### Crystals that contain nitrogen: minimum direct gaps

Here we give the minimum direct gaps of 12 crystals that contain nitrogen. The values come from rev-vdW-DF2 calculations in Quantum ESPRESSO. The atomic positions and cells had been relaxed with PBEsol before these runs. Note one point about the mean atomic mass. It is taken from the formula, not calculated.

| crystal | mean atomic mass (u) | minimum direct gap (eV) |
|---|---|---|
| CdN2 (I4/mmm) | 46.81 | 3.26 |
| ScAlN2 (R3m) | 24.99 | 3.17 |
| YAlN2 (R3m) | 35.98 | 2.53 |
| CdCN2 (R-3m) | 38.11 | 2.30 |
| Ge3N4 (Fd-3m) | 39.13 | 2.12 |
| Hf3N4 (Fd-3m) | 84.50 | 1.06 |
| ScInN2 (P4/mmm) | 46.95 | 0.89 |
| InAlN2 (R3m) | 42.45 | 0.81 |
| HfSn5N8 (F-43m) | 63.15 | 0.76 |
| Zr3N4 (Fd-3m) | 47.10 | 0.73 |
| Sn3N4 (Fd-3m) | 58.88 | 0.45 |
| GeSn5N8 (F-43m) | 55.59 | 0.36 |

CdN2 has the largest minimum direct gap in the table, 3.26 eV. GeSn5N8 has the smallest, 0.36 eV. Crystals with a higher mean atomic mass mostly have a smaller minimum direct gap. There are exceptions.

Zr3N4 and Hf3N4 are a counterexample. With 84.50 u against 47.10 u, Hf3N4 has the higher mean atomic mass. But its minimum direct gap is larger: 1.06 eV, against 0.73 eV for Zr3N4. Compare CdN2 with ScInN2. Their mean atomic mass is close, 46.81 u and 46.95 u. But the minimum direct gap is 3.26 eV for CdN2 and 0.89 eV for ScInN2. Group the crystals that contain tin. There are 3 of them, with a mean minimum direct gap of 0.52 eV. The others average 1.87 eV.